Band gaps of crystals of space group R3m: calculated values

This table contains 9 crystals of space group R3m. Their band gaps were computed in FLEUR MaX-R8.1 with revPBE. The crystal structures had been relaxed with PBEsol before these calculations were made. Unlike the other columns, the mean atomic mass follows directly from the formula.

```
crystal,band gap (eV),mean atomic mass (u)
BaAg4SbP,0.00,103.08
GeSnSeS,0.16,75.59
Hg2SnPb2S5,0.21,109.46
GeS,0.28,52.34
GeSe,0.29,75.80
GeTe,0.40,100.11
YSc2InN4,0.80,43.71
ScInN2,1.39,46.95
Al2AsP,1.43,39.96
```

A tendency is seen for the band gap to fall as the mean atomic mass rises: a higher mean atomic mass mostly goes with a smaller band gap. An exception is found in GeTe and GeSnSeS: the mean atomic mass of GeTe is higher (100.11 u against 75.59 u), yet its band gap is larger (0.40 eV against 0.16 eV). The mean band gap is 0.22 eV for the 3 crystals that contain sulfur and 0.72 eV for all others. The band gap is seen to rise at every step of the series GeS 0.28 eV, GeSe 0.29 eV, GeTe 0.40 eV, in which a single element is replaced by the next one down its group.